Here we collect minimum optical phonon frequency, mean nearest-neighbour distance and formation energy of 8 crystals that contain zirconium, each value calculated with PET-OMat-S using UPET.

```
crystal            min. optical phonon at Γ (cm⁻¹)  mean nearest-neighbour distance (Å)  formation energy (eV/atom)
ZrTi2MoSi4 (Pmmm)                          -123.62                                 2.59                     -0.3981
Zr2TaSi2 (P4/mbm)                           100.14                                 2.59                     -0.8419
ZrHf2TiSi4 (Pmmm)                           -81.62                                 2.68                     -0.4780
Zr6C5N (C2/m)                               169.22                                 2.34                     -1.1000
Zr3HfCu2 (P2/m)                              63.47                                 2.83                     -0.1419
ZrPtRuSi2 (I-4m2)                            87.23                                 2.50                     -0.8557
ZrHfNb2N4 (Cmmm)                            -47.21                                 2.24                     -1.3710
ZrSiN2 (Pmmn)                              -447.19                                 1.98                     -0.8138
```

Among these crystals, Zr3HfCu2 shows the highest formation energy (-0.1419 eV/atom), while ZrHfNb2N4 shows the lowest (-1.3710 eV/atom). We see a general tendency for a larger mean nearest-neighbour distance to go with a higher formation energy.

Zr6C5N and ZrSiN2 do not fit the tendency. With the larger mean nearest-neighbour distance (2.34 Å against 1.98 Å), Zr6C5N still has the lower formation energy (-1.1000 eV/atom against -0.8138 eV/atom). The 3 crystals that contain nitrogen have a mean formation energy of -1.0949 eV/atom. The others average -0.5431 eV/atom. The table lists imaginary frequencies as negative numbers. Where one appears, the structure is not stable in this form.